Elastic constant C44, elastic constant C12, formation energy and shear modulus in a set of crystals of space group P6_3/mmc

The elastic constant C44, elastic constant C12, formation energy and shear modulus shown for the following 12 crystals of space group P6_3/mmc were obtained by calculation, with PET-OMAD-S as the method and UPET as the code.

| crystal | C44 (GPa) | C12 (GPa) | formation energy (eV/atom) | shear modulus (GPa) |
|---|---|---|---|---|
| KAuTe | 10.2 | 48 | -0.601 | 15.4 |
| GaInSe3 | 27.8 | 69 | -0.364 | 16.1 |
| InSiB | 2.2 | 112 | 0.325 | 17.2 |
| KCuP | 15.9 | 73 | -0.230 | 18.0 |
| Mg3Pt2 | 26.6 | 65 | -0.518 | 21.3 |
| LiMg2Pt | 23.6 | 52 | -0.482 | 24.9 |
| GaInS3 | 38.0 | 79 | -0.518 | 25.1 |
| LaSiGe | 48.7 | 72 | -0.640 | 30.3 |
| Ti3SiGe2 | 99.5 | 86 | -0.488 | 47.0 |
| AlMo3C2 | 137.7 | 137 | -0.127 | 102.7 |
| Hf4AlC3 | 114.6 | 91 | -0.882 | 111.2 |
| Hf4AlN3 | 132.2 | 108 | -1.564 | 113.9 |

On the whole, the elastic constant C44 and the shear modulus rise together: a higher elastic constant C44 mostly goes with a higher shear modulus. Compare GaInSe3 with KCuP: the elastic constant C44 is 27.8 GPa for GaInSe3 and 15.9 GPa for KCuP, so GaInSe3 has the higher elastic constant C44. Its shear modulus, however, is lower, 16.1 GPa against 18.0 GPa. At 137.7 GPa, the elastic constant C44 of AlMo3C2 is the highest in the set. At the other end is InSiB, with 2.2 GPa. Taking only the 3 crystals that contain aluminium, the elastic constant C44 averages 128.2 GPa. The remaining crystals average 32.5 GPa.